# Mean nearest-neighbour distance, minimum direct gap and effective electron mass for a set of crystals that contain sodium

This table holds calculated mean nearest-neighbour distance, minimum direct gap and effective electron mass for 19 crystals that contain sodium. The calculations were done in Quantum ESPRESSO 7.5 at the PBEsol level.

```
crystal             mean nearest-neighbour distance (Å)  minimum direct gap (eV)  electron mass (mₑ)
Cs2NaYCl6 (Fm-3m)                                2.8481                     5.04               1.364
NaInF4 (R-3m)                                    2.1737                     4.43               0.541
NaAgB2H8 (P3m1)                                  1.3727                     3.39               0.662
NaNO3 (R-3c)                                     1.4855                     3.33               2.356
NaLi2CuO2 (I4mm)                                 1.9272                     2.79               1.239
Na3NbO8 (I-42m)                                  1.7537                     2.78               2.179
Na3CaYSe4 (P-43m)                                2.7886                     2.68               0.377
NaLaTi2O6 (P4/mmm)                               2.0764                     2.16               0.604
NaCdBO3 (C2/c)                                   1.7287                     2.03               0.436
Na3CaBiSe4 (P-43m)                               2.8305                     1.96               0.583
NaSbN2 (R-3m)                                    2.2530                     1.92               0.191
Na3NbS4 (I-43m)                                  2.5135                     1.74               1.092
NaNbS2 (P6_3/mmc)                                2.5625                     1.41               0.538
NaBiTeSe (R3m)                                   3.0090                     1.33               0.141
NaInSe2 (R-3m)                                   2.8206                     1.23               0.336
Na6S5O (P3)                                      2.2641                     1.18               0.394
K2Na2Cl2O (I4/mmm)                               2.4250                     1.17               0.435
K2Na2Br2O (I4/mmm)                               2.4875                     1.14               0.363
NaNbS3 (R3c)                                     2.3926                     0.81               0.385
```

No crystal in the table exceeds the minimum direct gap of Cs2NaYCl6, which is 5.04 eV, and none falls below that of NaNbS3, which is 0.81 eV. Crystals with a larger effective electron mass mostly have a larger minimum direct gap as well. Compare K2Na2Cl2O with NaSbN2. The effective electron mass of K2Na2Cl2O is larger (0.435 mₑ against 0.191 mₑ), while its minimum direct gap is smaller (1.17 eV against 1.92 eV), contrary to the tendency. The effective electron mass hardly differs between NaInF4 (0.541 mₑ) and NaNbS2 (0.538 mₑ), while the minimum direct gap does: 4.43 eV for NaInF4, 1.41 eV for NaNbS2. If we separate the 4 crystals that contain sulfur from the rest, their mean minimum direct gap is 1.28 eV, against 2.49 eV for the rest.